The values of density, volume per atom and formation energy below were calculated, not measured. They cover 11 crystals of space group I-42d and were obtained with MACE-MPA-0 in MACE.

```
crystal	density (g/cm³)	volume per atom (Å³)	formation energy (eV/atom)
LiBO2	2.780	7.427	-2.519
ZrSi2N4	4.468	10.799	-1.099
TiSi3O8	1.919	18.752	-3.003
BeSiAs2	4.005	19.379	-0.218
AlCuSe2	4.630	22.277	-0.638
GaCuSe2	5.325	22.701	-0.495
ZnSnP2	4.372	23.363	-0.207
InCuSe2	5.490	25.428	-0.449
TlCuSe2	6.650	26.587	-0.239
AlAgTe2	5.111	31.679	-0.389
GaAgTe2	5.655	31.774	-0.319
```

GaAgTe2 has the largest volume per atom in the table, at 31.774 Å³. LiBO2 has the smallest, at 7.427 Å³. Crystals with a larger volume per atom mostly have a higher density as well. One exception involves BeSiAs2 and ZrSi2N4. Of the two, BeSiAs2 has the larger volume per atom, 19.379 Å³ to 10.799 Å³. Its density, at 4.005 g/cm³, is lower than the 4.468 g/cm³ of ZrSi2N4. Dividing the mean atomic mass by the volume per atom gives the density. The mass is in u and the volume in Å³. A factor of 1.6605 turns this into g/cm³. In the series AlCuSe2 22.277 Å³, GaCuSe2 22.701 Å³, InCuSe2 25.428 Å³, TlCuSe2 26.587 Å³, one element moves down a group. The volume per atom rises at each step. Averaged over the 3 crystals that contain silicon, the volume per atom is 16.310 Å³. The remaining crystals give 23.904 Å³.